Calculated density and volume per atom of crystals that contain germanium

We report the density and volume per atom of 12 crystals that contain germanium, calculated at the PET-OMat-S level with UPET 0.3.1.

| crystal | structure | density (g/cm³) | volume per atom (Å³) |
|---|---|---|---|
| GeSn2C | R3m | 5.859 | 22.8 |
| Si3Ge | P2/m | 3.079 | 21.1 |
| SiGe2Sn3C2 | P3m1 | 5.588 | 20.6 |
| LaRh2Ge2 | I4/mmm | 8.569 | 19.0 |
| HfMnGe | P-62m | 10.637 | 15.9 |
| TaSiGe | P4/nmm | 9.974 | 15.6 |
| InNi2Ge | Heusler | 8.810 | 14.4 |
| LiPd2Ge | Heusler | 8.621 | 14.1 |
| AlCo2Ge2 | P-3m1 | 7.039 | 13.7 |
| GeC | I-4m2 | 5.601 | 12.5 |
| CaLi2GeO4 | I-42m | 3.501 | 11.3 |
| SiGeO4 | P2_12_12 | 5.248 | 8.7 |

For the crystals listed, knowledge of the volume per atom gives little indication of the density. The density of a crystal is the mean atomic mass divided by the volume per atom, and the ratio in u per Å³ is multiplied by 1.6605 to yield g/cm³.